The table lists work function, mean nearest-neighbour distance and surface energy for 6 films that contain molybdenum, calculated with PBEsol in GPAW.

```
crystal        crystal structure    film  work function (eV)  mean nearest-neighbour distance (Å)  surface energy (J/m²)
NbW2Mo2(010)                Fmmm   6.7 Å                 4.7                                2.691                  3.285
ScGa4Mo2(101)             I4/mmm  12.3 Å                 4.6                                2.599                  1.582
RuMo(11-20)              WC type   8.2 Å                 4.2                                2.569                  2.937
Mo2C(010)                   Pbcn   6.0 Å                 4.3                                2.061                  3.404
TiMoC2(11-20)               R-3m   6.1 Å                 4.2                                2.050                  3.264
Ti3MoN2(010)                Imm2   4.1 Å                 3.3                                2.005                  2.048
```

Of all entries, NbW2Mo2(010) has the largest mean nearest-neighbour distance (2.691 Å) and Ti3MoN2(010) the smallest (2.005 Å). By and large, the crystals with the larger work function are also those with the larger mean nearest-neighbour distance. Mo2C(010) and RuMo(11-20) break the pattern. The work function of Mo2C(010) is larger (4.3 eV against 4.2 eV), but its mean nearest-neighbour distance is smaller (2.061 Å against 2.569 Å).